Formation energy, density and volume per atom of crystals of space group Pm-3m that contain silicon

We calculated the formation energy, density and volume per atom of 9 crystals of space group Pm-3m that contain silicon with r2SCAN, running the calculations in VASP. The table gathers the results. Note the difference in origin: the mean atomic mass follows from the formula, not from the calculations.

| crystal | formation energy (eV/atom) | density (g/cm³) | mean atomic mass (u) | volume per atom (Å³) |
|---|---|---|---|---|
| Ti3AlSi | 0.110 | 3.44 | 39.73 | 19.2 |
| Ti3CoSi8 | -0.102 | 3.60 | 35.60 | 16.4 |
| CoNi3Si8 | -0.404 | 4.99 | 38.31 | 12.8 |
| CoRu3Si8 | -0.286 | 5.67 | 48.90 | 14.3 |
| Pd3PtSi8 | -0.210 | 6.38 | 61.59 | 16.0 |
| Cd3SiO | 0.011 | 6.69 | 76.26 | 18.9 |
| Si3Bi5 | 0.497 | 8.43 | 141.14 | 27.8 |
| SiPb3O | -0.090 | 9.16 | 133.14 | 24.1 |
| SiBi7 | 0.260 | 9.52 | 186.37 | 32.5 |

Start by finding the ends of the range. SiBi7 has the largest volume per atom in the table, 32.5 Å³, and CoNi3Si8 has the smallest volume per atom, 12.8 Å³. As a rough rule, crystals with a larger volume per atom also tend to have a higher formation energy. SiPb3O and Ti3AlSi run against this tendency. SiPb3O has the larger volume per atom of the two (24.1 Å³ and 19.2 Å³), while its formation energy is lower (-0.090 eV/atom and 0.110 eV/atom). Group the crystals by whether they contain cobalt. The 3 that do have a mean volume per atom of 14.5 Å³, the others one of 23.1 Å³.